**Results for crystals that contain lithium: volume per atom and band gap**

In this table you will find 6 crystals that contain lithium. I computed their volume per atom and band gap with PBEsol, running VASP. I have included the mean atomic mass, but it was not calculated in the same sense as the other columns. It comes from the formula alone.

```
crystal          mean atomic mass (u)  volume per atom (Å³)  band gap (eV)
KLi3F4 (Pm-3m)                  16.99                  12.3           5.84
Li2HfO3 (Immm)                  40.06                   9.7           4.01
NaLi3PbO4 (P-1)                 35.00                  11.1           1.47
Li6Tl5Cd (P3m1)                 98.00                  20.2           0.00
Li3Pb (Fm-3m)                   57.00                  18.0           0.00
Li2TiTa (Pmm2)                  60.67                  16.7           0.00
```

The volume per atom ranges from 9.7 Å³ for Li2HfO3 up to 20.2 Å³ for Li6Tl5Cd. On the whole, crystals with a larger band gap have a smaller volume per atom, though the rule is not strict. Not every pair fits. For KLi3F4 and Li2HfO3 the band gap is 5.84 eV and 4.01 eV, the volume per atom 12.3 Å³ and 9.7 Å³, so KLi3F4 has the larger volume per atom in spite of its larger band gap.